Calculations with WC in ABINIT 10.8.3 gave the formation energy, density of states near the Fermi level and mean nearest-neighbour distance shown here. The table contains 6 crystals that contain phosphorus.

```
crystal,structure,formation energy (eV/atom),DOS within 0.2 eV of the Fermi level (states/eV per atom),mean nearest-neighbour distance (Å)
TaP,WC type,-1.01,0.15,2.52
NbP,WC type,-1.09,0.25,2.53
NbP,rock salt,-0.69,0.74,2.52
NbP,P6_3/mmc,-0.59,0.50,2.43
NbP,zinc blende,-0.04,1.04,2.40
TaP,rock salt,-0.48,0.68,2.51
```

- A larger mean nearest-neighbour distance tends to go with a lower formation energy. The rule does not hold for every pair.
- TaP (rock salt) and NbP (P6_3/mmc) go against this tendency. TaP (rock salt) has the larger mean nearest-neighbour distance of the two (2.51 Å against 2.43 Å). Yet its formation energy is higher (-0.48 eV/atom against -0.59 eV/atom).
- The mean nearest-neighbour distance ranges from 2.40 Å for NbP (zinc blende) to 2.53 Å for NbP (WC type).